**Crystals of space group P2_1/m compared by formation energy and mean nearest-neighbour distance**

For 10 crystals of space group P2_1/m, the table gives the formation energy and mean nearest-neighbour distance that MACE-MPA-0 calculations in MACE yield. The calculations do not produce the mean atomic mass. It follows from the formula.

| crystal | formation energy (eV/atom) | mean atomic mass (u) | mean nearest-neighbour distance (Å) |
|---|---|---|---|
| ZrGeO4 | -2.5664 | 37.98 | 1.8592 |
| RbPH2O4 | -2.0019 | 22.81 | 1.4607 |
| ZrHfPtP | -1.1283 | 123.94 | 2.6028 |
| Na5InSe4 | -1.0040 | 54.57 | 2.7867 |
| Si2GeN4 | -0.8143 | 26.40 | 1.7551 |
| CdPb3Te2Se2 | -0.4620 | 143.39 | 3.0537 |
| MnCoB2 | -0.4334 | 33.87 | 1.9501 |
| FeNiB2 | -0.2893 | 34.04 | 1.9533 |
| MnGa2Mo | -0.0831 | 72.58 | 2.6013 |
| WMo | 0.0010 | 139.90 | 2.7383 |

Of all entries, CdPb3Te2Se2 has the largest mean nearest-neighbour distance, at 3.0537 Å, and RbPH2O4 the smallest mean nearest-neighbour distance, at 1.4607 Å. Crystals with a higher mean atomic mass mostly have a larger mean nearest-neighbour distance as well. Compare ZrHfPtP with Na5InSe4: the mean atomic mass is 123.94 u for ZrHfPtP and 54.57 u for Na5InSe4, while the mean nearest-neighbour distance is 2.6028 Å and 2.7867 Å. So the crystal with the higher mean atomic mass here has the smaller mean nearest-neighbour distance.